Computed elastic constant C11, minimum optical phonon frequency and elastic constant C12 of crystals that contain antimony

The table below covers 10 crystals that contain antimony. Its columns give the elastic constant C11, minimum optical phonon frequency and elastic constant C12. None of these values was measured. They come from optB88-vdW calculations in CP2K.

```
crystal            C11 (GPa)  min. optical phonon at Γ (cm⁻¹)  C12 (GPa)
BiSbTe2Se (R3m)         71.4                             40.6      18.41
AlIn2Sb2P (I-4m2)       83.2                             51.6      21.11
BiSbBr6 (R3)            23.2                             38.9      10.23
AlGaInSb3 (P3m1)        75.9                             37.3      26.28
SnBiSbTe4 (R3m)         66.5                             29.9      16.97
InBSb2 (R3m)            68.1                             38.4      33.09
Ge3Sb4 (Fd-3m)          42.2                            -45.0      40.98
BiSbTeSe2 (R3m)         74.1                             46.7      23.00
GeSb2Te2S2 (R3m)        78.4                             40.2      27.91
Al2SbAs (R3m)          106.6                             62.1      31.79
```

- The minimum optical phonon frequency spans a range from -45.0 cm⁻¹ for Ge3Sb4 to 62.1 cm⁻¹ for Al2SbAs.
- Crystals with a higher minimum optical phonon frequency tend to have a higher elastic constant C11 as well.
- Take BiSbTe2Se and AlGaInSb3. The minimum optical phonon frequency of BiSbTe2Se is higher, 40.6 cm⁻¹ against 37.3 cm⁻¹. But its elastic constant C11 is lower, 71.4 GPa against 75.9 GPa.
- A similar minimum optical phonon frequency does not mean a similar elastic constant C11. BiSbBr6 and InBSb2 show this: 38.9 cm⁻¹ and 38.4 cm⁻¹ for the minimum optical phonon frequency, but 23.2 GPa and 68.1 GPa for the elastic constant C11.

In the phonon table, watch for negative numbers. Each one stands for an imaginary frequency. If any appear, the structure is not stable in this form. One caution: whether all of these crystals can actually be made is not something these calculations show. Some exist only on paper.